Computed volume per atom, Young's modulus and formation energy for crystals that contain oxygen

The table lists the volume per atom, Young's modulus and formation energy of 7 crystals that contain oxygen, calculated with SevenNet-l3i5 in SevenNet 0.13.0. Unlike the calculated columns, the mean atomic mass comes from the formula.

```
crystal            mean atomic mass (u)  volume per atom (Å³)  Young's modulus (GPa)  formation energy (eV/atom)
Bi4PClO4 (C2/m)                    96.6                  19.5                   60.2                      -0.930
TaPO (C2/m)                        76.0                  19.2                   80.6                      -1.331
PtRuO4 (Cmmm)                      60.0                  11.2                  226.0                      -0.787
LaLuTa2O8 (P2)                     67.0                  13.3                  106.0                      -3.252
ScInO3 (R-3c)                      41.6                  12.8                  137.8                      -2.415
RbKNb2O6 (P4/mmm)                  40.6                  13.6                  261.7                      -2.391
HfGeSn2O8 (Pm)                     51.4                  13.4                  117.2                      -2.021
```

A higher Young's modulus mostly goes with a lower mean atomic mass, though not in every case. The trend does not hold for PtRuO4 and ScInO3, among others: PtRuO4 has the higher Young's modulus of the two (226.0 GPa against 137.8 GPa) but a higher mean atomic mass (60.0 u against 41.6 u). Of all entries, RbKNb2O6 has the highest Young's modulus, at 261.7 GPa, and Bi4PClO4 the lowest Young's modulus, at 60.2 GPa.